Here we turn to 9 films with (111) faces. Their density of states near the Fermi level and work function, as calculated with WC in GPAW, are listed in the table that follows. The geometries entering these calculations come from a prior relaxation with PBEsol.

| crystal | crystal structure | film | DOS within 0.2 eV of the Fermi level (states/eV per atom) | work function (eV) |
|---|---|---|---|---|
| Ni3Bi2As4(111) | – | 10 Å, Bi at the surface | 0.6 | 4.013 |
| Co(111) | fcc | 10.0 Å | 1.2 | 4.071 |
| Al3Rh(111) | Cu3Au type | 8.9 Å | 0.4 | 4.415 |
| NiAs2(111) | – | 10 Å, As at the surface | 0.4 | 4.793 |
| Fe3Pt(111) | Cu3Au type | 6.4 Å | 1.3 | 4.941 |
| NiCu3(111) | Cu3Au type | 8.2 Å | 0.5 | 4.973 |
| TaCo3(111) | Cu3Au type | 6.2 Å | 1.7 | 5.064 |
| Pd(111) | fcc | 13.4 Å | 2.2 | 5.339 |
| Pt(111) | – | 14 Å, Pt at the surface | 1.9 | 5.811 |

Of the crystals in the table, Pt(111) has the largest work function, 5.811 eV, and Ni3Bi2As4(111) the smallest, 4.013 eV. On the whole, crystals with a higher density of states near the Fermi level also tend to have a larger work function, although the trend is not without exceptions. Looking closely, Ni3Bi2As4(111) and NiAs2(111) do not fit the pattern. The density of states near the Fermi level is 0.6 states/eV per atom for Ni3Bi2As4(111) and 0.4 states/eV per atom for NiAs2(111), while the work function is 4.013 eV for Ni3Bi2As4(111) and 4.793 eV for NiAs2(111), so the work function of Ni3Bi2As4(111) is smaller.